# Band gap, electron affinity and ionisation energy calculated for films that contain sulfur

Calculations with HSE06, run in VASP 6.6.1, gave the band gap, electron affinity and ionisation energy of 13 films that contain sulfur, which are listed in the table. Before these calculations, the structures were relaxed with PBE.

```json
[
  {"crystal": "KYS2(11-20)", "crystal structure": "R-3m", "film": "4.1 Å", "band gap (eV)": 4.01, "electron affinity (eV)": 2.0, "ionisation energy (eV)": 6.00},
  {"crystal": "ZnS(11-20)", "crystal structure": "R3m", "film": "7.7 Å", "band gap (eV)": 3.76, "electron affinity (eV)": 3.1, "ionisation energy (eV)": 6.91},
  {"crystal": "MgMnS2(010)", "crystal structure": "Cm", "film": "5.5 Å", "band gap (eV)": 2.24, "electron affinity (eV)": 3.2, "ionisation energy (eV)": 5.45},
  {"crystal": "ScCuS2(11-20)", "crystal structure": "P3m1", "film": "7.5 Å", "band gap (eV)": 2.56, "electron affinity (eV)": 3.2, "ionisation energy (eV)": 5.77},
  {"crystal": "SnPb2Se2S(11-20)", "crystal structure": "P3m1", "film": "8.6 Å", "band gap (eV)": 1.54, "electron affinity (eV)": 3.3, "ionisation energy (eV)": 4.86},
  {"crystal": "Zn2SeS(11-20)", "crystal structure": "R3m", "film": "7.9 Å", "band gap (eV)": 3.19, "electron affinity (eV)": 3.4, "ionisation energy (eV)": 6.57},
  {"crystal": "Cd2SeS(11-20)", "crystal structure": "P3m1", "film": "4.3 Å", "band gap (eV)": 3.17, "electron affinity (eV)": 3.5, "ionisation energy (eV)": 6.63},
  {"crystal": "SnPbSeS(11-20)", "crystal structure": "R3m", "film": "6.4 Å", "band gap (eV)": 0.85, "electron affinity (eV)": 3.8, "ionisation energy (eV)": 4.65},
  {"crystal": "Cd3SeS2(11-20)", "crystal structure": "P3m1", "film": "6.4 Å", "band gap (eV)": 2.59, "electron affinity (eV)": 3.8, "ionisation energy (eV)": 6.42},
  {"crystal": "AgGaS2(110)", "crystal structure": "–", "film": "8 Å, S at the surface", "band gap (eV)": 2.76, "electron affinity (eV)": 3.9, "ionisation energy (eV)": 6.69},
  {"crystal": "SiS2(110)", "crystal structure": "–", "film": "14 Å, S at the surface", "band gap (eV)": 3.54, "electron affinity (eV)": 4.0, "ionisation energy (eV)": 7.52},
  {"crystal": "Pb6SeS5(100)", "crystal structure": "C2/m", "film": "6.4 Å", "band gap (eV)": 0.56, "electron affinity (eV)": 4.1, "ionisation energy (eV)": 4.69},
  {"crystal": "CdS(110)", "crystal structure": "zinc blende", "film": "16.7 Å", "band gap (eV)": 2.36, "electron affinity (eV)": 4.3, "ionisation energy (eV)": 6.63}
]
```

The band gap ranged from 0.56 eV for Pb6SeS5(100) to 4.01 eV for KYS2(11-20), so these two crystals had the smallest and the largest band gap in the set. A higher ionisation energy tended to go with a larger band gap in this set. Comparing AgGaS2(110) with KYS2(11-20) went against the tendency: the ionisation energy of AgGaS2(110) was higher (6.69 eV against 6.00 eV), yet its band gap was smaller (2.76 eV against 4.01 eV). Averaged over the 3 crystals that contain lead, the band gap was 0.98 eV. For the other crystals, the mean was 3.02 eV.